**Lattice parameter a, band gap and lattice parameter b for crystals of space group Fmmm that contain selenium**

For 8 crystals of space group Fmmm that contain selenium, the lattice parameter a, band gap and lattice parameter b were calculated in VASP 6.6.1 with PBE. The results are tabulated here.

```
crystal      a (Å)  band gap (eV)    b (Å)
Cs2Ni3Se4     6.26          0.569  10.6736
Cs2NiPd2Se4   6.66          0.761  10.8946
Cs2Pd3Se4     6.64          1.035  11.2754
GaInTeSe      6.65          0.000  11.7701
CsGaTeSe      7.07          1.272  12.3162
CsAlTeSe      6.99          2.154  12.4212
CsInTeSe      7.46          1.460  12.4686
CsScTeSe      7.45          1.733  12.5643
```

CsInTeSe has the largest lattice parameter a in the table (7.46 Å), and Cs2Ni3Se4 has the smallest lattice parameter a (6.26 Å). In most cases, the lattice parameter b is larger where the lattice parameter a is larger. Cs2NiPd2Se4 runs against this: its lattice parameter a is larger than that of Cs2Pd3Se4 (6.66 Å against 6.64 Å), yet its lattice parameter b is smaller (10.8946 Å against 11.2754 Å). Mean lattice parameter a: 7.12 Å for the 5 crystals that contain tellurium, 6.52 Å for the rest.